### Computed shear modulus, density, maximum zone-centre phonon frequency without LO shift and transverse speed of sound for crystals that contain oxygen

Listed below are 8 crystals that contain oxygen with their shear modulus, density, maximum zone-centre phonon frequency without LO shift and transverse speed of sound, all calculated with rigid-ion Morse using LAMMPS.

```
crystal,structure,shear modulus (GPa),density (g/cm³),"max. phonon at Γ, no LO shift (cm⁻¹)",transverse speed of sound (km/s)
SiGe2SnO8,P2/m,133.91,6.0,957,4.735
Zr4TiO10,R-3m,138.62,5.9,755,4.863
ZrMnO3,R3c,93.07,5.2,872,4.223
MgCo7O8,P3m1,33.20,4.9,656,2.606
MgGeO3,Cm,58.58,4.4,917,3.639
TiO2,P4_2/mnm,131.66,4.2,882,5.583
TiO2,Pbca,109.96,4.1,863,5.185
Li8TiGeO8,Amm2,40.42,2.8,863,3.790
```

A higher shear modulus mostly goes with a higher transverse speed of sound in this table. The tendency does not hold for SiGe2SnO8 and TiO2 (Pbca). Although SiGe2SnO8 has a higher shear modulus, 133.91 GPa against 109.96 GPa, its transverse speed of sound of 4.735 km/s is lower than the 5.185 km/s of TiO2 (Pbca). The highest shear modulus in the table belongs to Zr4TiO10, at 138.62 GPa, and the lowest to MgCo7O8, at 33.20 GPa.